For 10 crystals that contain germanium, I calculated the mean nearest-neighbour distance and density of states near the Fermi level with r2SCAN in VASP, and the results are in the table below. As for the mean atomic mass, that is taken from the formula rather than calculated.

| crystal | structure | mean atomic mass (u) | mean nearest-neighbour distance (Å) | DOS within 0.2 eV of the Fermi level (states/eV per atom) |
|---|---|---|---|---|
| Si3GeSn2 | Cm | 66 | 2.4533 | 0.05 |
| GeSn2Pb7 | Imm2 | 176 | 2.9022 | 0.21 |
| Cu3Ge | Pmmn | 66 | 2.5687 | 0.27 |
| HfTi3Si3Ge | Pm | 60 | 2.5243 | 0.27 |
| MgGeSb2 | R3m | 85 | 2.6700 | 0.30 |
| ZrGeN2 | P4/mmm | 48 | 2.2861 | 0.37 |
| GeBi2Te2Se2 | R-3m | 129 | 2.9047 | 0.40 |
| V2Ge2SnC | I-4m2 | 63 | 2.2542 | 0.61 |
| NiIrGe | Amm2 | 108 | 2.3599 | 0.63 |
| RuWGe2 | Heusler | 108 | 2.6567 | 1.09 |

- Where the mean atomic mass is higher, the mean nearest-neighbour distance tends to be larger too.
- NiIrGe doesn't follow this. Its mean atomic mass is higher than that of Cu3Ge (108 u against 66 u), yet its mean nearest-neighbour distance, 2.3599 Å, is smaller than the 2.5687 Å of Cu3Ge.
- The largest mean nearest-neighbour distance belongs to GeBi2Te2Se2 (2.9047 Å), while V2Ge2SnC has the smallest (2.2542 Å).